A computational survey of maximum atomic spin moment and Fermi velocity in crystals of two elements

The table below summarises the maximum atomic spin moment and Fermi velocity of 6 crystals of two elements. All values were obtained from rVV10 calculations performed in VASP 6.6.1. All structures had been optimised with PBEsol before the present calculations.

| crystal | max. spin moment of an atom (μB) | mean Fermi velocity (×10⁵ m/s) |
|---|---|---|
| Fe3Pd (Fm-3m) | 2.80 | 2.35 |
| Fe3Ni (Cu3Au type) | 1.79 | 2.45 |
| CoNi2 (P-3m1) | 1.65 | 3.08 |
| FeW3 (Fm-3m) | 1.72 | 3.25 |
| FeNi (P4/mmm) | 2.48 | 4.46 |
| MnAl (P4/mmm) | 2.19 | 4.64 |

Of the crystals considered, Fe3Pd has the largest maximum atomic spin moment, at 2.80 μB, whereas CoNi2 has the smallest, at 1.65 μB. The Fermi velocity and the maximum atomic spin moment do not appear to be related in any systematic way here.